Data on crystals that contain oxygen: mean nearest-neighbour distance, band gap and density

The mean nearest-neighbour distance, band gap and density of the 10 crystals that contain oxygen in the following table are calculated values, obtained with PBEsol as implemented in VASP 6.6.1. The column of mean atomic masses is taken from the formulas and does not come from the calculations. Calculations with PBEsol usually give band gaps that are smaller than measured.

| crystal | structure | mean nearest-neighbour distance (Å) | mean atomic mass (u) | band gap (eV) | density (g/cm³) |
|---|---|---|---|---|---|
| BaTaAsO2 | P4/mmm | 2.35 | 85.04 | 0.00 | 7.991 |
| BaSrPdO3 | Imm2 | 2.20 | 63.23 | 0.34 | 6.526 |
| Na2PbO2 | P2_12_12_1 | 2.22 | 57.04 | 2.20 | 5.684 |
| BaGeSO2 | P4/mmm | 2.28 | 54.80 | 0.00 | 5.798 |
| LiBiO3 | R3 | 2.05 | 52.78 | 0.00 | 6.979 |
| AlGaCu2Se2O2 | C2 | 2.06 | 51.72 | 0.00 | 5.472 |
| LuScSi2O7 | C2 | 1.73 | 35.28 | 4.76 | 4.933 |
| NaMoO3 | cubic perovskite | 2.09 | 33.39 | 0.00 | 4.811 |
| RbO3F | R3m | 1.87 | 30.49 | 2.35 | 2.621 |
| BPO4 | I-4 | 1.48 | 17.63 | 7.31 | 2.738 |

There is a general tendency for the mean atomic mass to be higher in crystals whose mean nearest-neighbour distance is larger. This is not without exceptions. BaGeSO2, whose mean nearest-neighbour distance of 2.28 Å is larger than that of BaSrPdO3 (2.20 Å), has a mean atomic mass of 54.80 u, which is lower than the 63.23 u of BaSrPdO3. At one end of the range stands BaTaAsO2, whose mean nearest-neighbour distance of 2.35 Å is the largest in the table, and at the other end BPO4, with 1.48 Å.